# Table of density of states near the Fermi level and work function, films that contain gallium

This table holds calculated density of states near the Fermi level and work function for 9 films that contain gallium. The calculations used PBE as implemented in VASP. The structures used here were first relaxed with PBEsol.

```
crystal          crystal structure                    film  DOS within 0.2 eV of the Fermi level (states/eV per atom)  work function (eV)
Li2GaPt(110)                 F-43m                   4.2 Å                                                        0.3                3.45
AlGaNiRu(110)                 P4mm                   6.3 Å                                                        0.5                4.74
CaGa(100)                     Cmcm                   7.9 Å                                                        0.6                3.02
Ga2Pd4BiSb(100)                  –  7 Å, Bi at the surface                                                        0.4                4.29
Ga3Bi2As(010)                 Imm2                  19.4 Å                                                        0.0                4.12
GaNi2As(100)                Pmn2_1                   6.9 Å                                                        0.5                4.65
SrGaCu2(11-20)                R-3m                   8.4 Å                                                        0.7                3.54
MnGa2Ni4Re(100)                  –  8 Å, Re at the surface                                                        1.0                4.87
Li2GaRh(110)                 F-43m                   8.4 Å                                                        0.4                3.60
```

The work function and the density of states near the Fermi level show no consistent connection here. For MnGa2Ni4Re(100) the work function is 4.87 eV, the largest work function listed. For CaGa(100) it is 3.02 eV, the smallest work function listed. Averaged over the 3 crystals that contain nickel, the work function is 4.75 eV. Averaged over the others, it is 3.67 eV.